Using UPET, PET-OMAD-S calculations were carried out for 7 crystals of space group P-4m2. The table holds their calculated density and mean nearest-neighbour distance. The mean atomic masses were derived from the formulas alone.

| crystal | density (g/cm³) | mean nearest-neighbour distance (Å) | mean atomic mass (u) |
|---|---|---|---|
| Mg2AgAuSb2 | 7.3 | 2.7764 | 99 |
| ZrSnSe4 | 5.9 | 2.6556 | 88 |
| ZrTiSe4 | 5.7 | 2.6002 | 76 |
| Li2MgZnAs2 | 3.9 | 2.5950 | 42 |
| ZrTiS4 | 3.9 | 2.4604 | 45 |
| ZrTiO4 | 5.4 | 1.9791 | 34 |
| Hf4SiGeSn2O16 | 7.5 | 1.8606 | 55 |

The mean atomic mass mostly rose with the mean nearest-neighbour distance across the table. An exception appeared between Li2MgZnAs2 and Hf4SiGeSn2O16. The mean nearest-neighbour distance was 2.5950 Å for Li2MgZnAs2 and 1.8606 Å for Hf4SiGeSn2O16, but the mean atomic mass was 42 u and 55 u, so the mean atomic mass of Li2MgZnAs2 was lower.